### Surface energy and net spin moment per atom of films with (100) faces

The table below holds 11 films with (100) faces. Its columns give the surface energy and net spin moment per atom. The values come from calculations with PBEsol in GPAW 26.7.0.

| crystal | crystal structure | film | surface energy (J/m²) | net moment per atom (μB) |
|---|---|---|---|---|
| Mn2AlB2(100) | Cmmm | 5.7 Å | 3.51 | 0.51 |
| MnP(100) | Pnma | 10.3 Å | 2.90 | 0.77 |
| FeP(100) | Pnma | 10.2 Å | 2.90 | 0.37 |
| FeNi(100) | P4/nmm | 3.7 Å | 2.79 | 1.73 |
| CoAgIr(100) | Imm2 | 5.4 Å | 2.37 | 1.05 |
| FeNi2Pd(100) | I4/mmm | 3.6 Å | 2.34 | 1.20 |
| CoPdGe(100) | P4/nmm | 8.9 Å | 1.84 | 0.25 |
| Co2Sb(100) | P4/nmm | 5.6 Å | 1.55 | 0.79 |
| CuSnO2(100) | I4mm | 5.8 Å | 0.59 | 0.00 |
| BaFe2S2O(100) | Pmmn | 5.8 Å | 0.45 | 1.10 |
| RbMnTe2(100) | I-4m2 | 6.5 Å | 0.41 | 1.00 |

There is no clear tendency linking the net spin moment per atom to the surface energy here.